## Crystals that contain copper: minimum direct gap and effective hole mass

Calculations with PBEsol, run in FLEUR, supply the minimum direct gap and effective hole mass of the 6 crystals that contain copper in the table. A prior relaxation with r2SCAN supplies the crystal structures for these calculations. The calculations play no part in the mean atomic mass, which the formula already gives.

```
crystal     structure  mean atomic mass (u)  minimum direct gap (eV)  hole mass (mₑ)
NbCu3Se2S2       Cmm2                  63.2                     1.89           0.646
AlCuSeS          Pmm2                  50.4                     1.00           0.420
Cu2O            Pn-3m                  47.7                     0.50           0.358
NaCuI2           R-3m                  85.1                     1.52           1.038
ScCuSeS          Pmm2                  54.9                     1.55           1.080
SrCu2S2        I4/mmm                  55.8                     1.06           1.447
```

Of all entries, NbCu3Se2S2 shows the largest minimum direct gap (1.89 eV), while Cu2O shows the smallest (0.50 eV). A higher mean atomic mass usually goes with a larger minimum direct gap, although the trend is not strict. One exception involves NaCuI2 and NbCu3Se2S2. Although NaCuI2 has the higher mean atomic mass, with 85.1 u against 63.2 u, its minimum direct gap of 1.52 eV is smaller than that of NbCu3Se2S2, 1.89 eV.